**Crystals of space group Ama2 that contain manganese: maximum atomic spin moment and volume per atom**

The table lists 10 crystals of space group Ama2 that contain manganese together with their maximum atomic spin moment and volume per atom, calculated with PBE in VASP.

| crystal | max. spin moment of an atom (μB) | volume per atom (Å³) |
|---|---|---|
| Zr2Mn3P3 | 2.8 | 16.42 |
| Mn2FeGe | 1.7 | 11.93 |
| LaMn2Rh | 3.3 | 18.48 |
| Ca2MgMn3 | 3.6 | 21.64 |
| Zr2Mn3Ge | 1.5 | 15.06 |
| Ba2SrMn5 | 3.1 | 26.20 |
| Ba2Mn3Ir | 3.7 | 24.09 |
| Mn2FeSn | 1.9 | 13.78 |
| HfMnZn | 0.8 | 15.21 |
| Zr2Mn3Si | 1.3 | 14.59 |

A larger volume per atom goes, as a rule, with a larger maximum atomic spin moment. A counterexample is provided by HfMnZn and Mn2FeGe. The volume per atom is 15.21 Å³ for HfMnZn and 11.93 Å³ for Mn2FeGe, so that of HfMnZn is larger. The maximum atomic spin moment is 0.8 μB for HfMnZn and 1.7 μB for Mn2FeGe, so that of HfMnZn is smaller. The largest maximum atomic spin moment in the table belongs to Ba2Mn3Ir, with 3.7 μB, and the smallest to HfMnZn, with 0.8 μB.